Below are 6 films that contain bromine. For each, the band gap, ionisation energy and electron affinity were calculated with WC, using Quantum ESPRESSO. The structures used here come from an earlier relaxation with PBEsol.

\begin{tabular}{lrrrrr}
\hline
crystal & crystal structure & film & band gap (eV) & ionisation energy (eV) & electron affinity (eV) \\
\hline
Cs2PtBr6(110) & – & 8 Å, Br at the surface & 1.6 & 6.4 & 4.7 \\
In2IBr(010) & Amm2 & 9.3 Å & 1.4 & 5.0 & 3.6 \\
Tl3IBr2(11-20) & P-6m2 & 9.1 Å & 2.3 & 5.1 & 2.8 \\
Ge3Br(111) & – & 10 Å, H-capped, Br at the surface & 0.2 & 5.4 & 5.2 \\
SiGe2Br(001) & – & 10 Å, H-capped, Br at the surface & 0.6 & 5.4 & 4.8 \\
Cs2PtI2Br4(110) & – & 8 Å, I at the surface & 0.9 & 5.6 & 4.7 \\
\hline
\end{tabular}

An inverse trend is visible. Crystals with a larger band gap mostly show a smaller electron affinity. Compare Cs2PtBr6(110) and In2IBr(010). The band gap of Cs2PtBr6(110) is larger, at 1.6 eV against 1.4 eV. Yet its electron affinity is larger: 4.7 eV against 3.6 eV. On average, the electron affinity is 3.7 eV for the 3 crystals that contain iodine, and 4.9 eV for the rest.